For 10 point defects in crystals that contain sulfur, the maximum atomic spin moment, maximum shift of a host atom and maximum gap near the Fermi level were calculated with r2SCAN using VASP 6.6.1. The values are given below.

| crystal | crystal structure | defect | max. spin moment of an atom (μB) | max. shift of a host atom (Å) | max. gap near the Fermi level (eV) |
|---|---|---|---|---|---|
| FeS2 | Pa-3 | Fe vacancy, cell of 23 atoms | 0.4 | 0.074 | 0.62 |
| MgCdS2 | P3m1 | Mg vacancy, cell of 35 atoms | 0.3 | 0.132 | 2.38 |
| TaCu3S4 | P-43m | Ta vacancy, cell of 31 atoms | 0.1 | 0.203 | 1.52 |
| Mg2SeS | R3m | Mg vacancy (next to 1 S and 3 Se), cell of 31 atoms | 0.4 | 0.268 | 2.42 |
| Na3AgS2 | Ibam | S-on-Ag antisite, cell of 24 atoms | 0.3 | 0.360 | 1.99 |
| Sr2SnS4 | Ama2 | Sr vacancy (8-fold site), cell of 27 atoms | 0.2 | 0.488 | 2.79 |
| HfTiS4 | Pc | S vacancy (site 1 of 4), cell of 23 atoms | 0.6 | 0.626 | 0.61 |
| AlGaS3 | Cm | Al vacancy (4-fold site), cell of 29 atoms | 0.4 | 0.704 | 0.88 |
| BaC2S2N2 | C2/c | N vacancy, cell of 27 atoms | 0.3 | 0.756 | 2.30 |
| Sb2S3 | – | Sb vacancy (3-fold site), sheet, cell of 29 atoms | 0.2 | 1.173 | 0.96 |

The largest maximum shift of a host atom in the table is found for the Sb vacancy in Sb2S3 (1.173 Å), and the smallest maximum shift of a host atom for the Fe vacancy in FeS2 (0.074 Å). In this set of crystals, maximum shift of a host atom and maximum gap near the Fermi level do not appear to be related in any clear way.